Calculated electron affinity, band gap and ionisation energy of films with (010) faces

All entries in the table below, the electron affinity, band gap and ionisation energy of 9 films with (010) faces, are results of calculations with PBE performed in CP2K. Before these calculations, all structures were relaxed with PBEsol.

```
crystal         crystal structure             film  electron affinity (eV)  band gap (eV)  ionisation energy (eV)
Si2As2O(010)               Cmc2_1           12.6 Å                     4.6            0.5                     5.1
GaCuTeSe(010)                  Cc            8.2 Å                     3.9            1.0                     4.9
HfTiO4(010)              P2_12_12            5.1 Å                     3.7            3.0                     6.7
HfSnO4(010)                  Cmmm           13.6 Å                     5.9            1.7                     7.5
Li4BrCl3(010)                C2/m            5.5 Å                     1.9            4.3                     6.2
Li2HfO3(010)                 C2/c           13.4 Å                     2.3            3.2                     5.5
Si2Ge3Sn(010)                  Cm  6.1 Å, H-capped                     3.0            1.5                     4.4
La2MgTiO6(010)             P2_1/c           11.1 Å                     2.7            3.0                     5.7
V2O5(010)                    Pmmn           11.6 Å                     5.4            1.2                     6.6
```

- As a rule, crystals with a larger band gap tend to have a smaller electron affinity, though the tendency is not strict.
- One exception is HfSnO4(010): its band gap of 1.7 eV is larger than that of GaCuTeSe(010) (1.0 eV), but its electron affinity, 5.9 eV, is larger than the 3.9 eV of GaCuTeSe(010).
- The band gap spans a range from 0.5 eV for Si2As2O(010) to 4.3 eV for Li4BrCl3(010).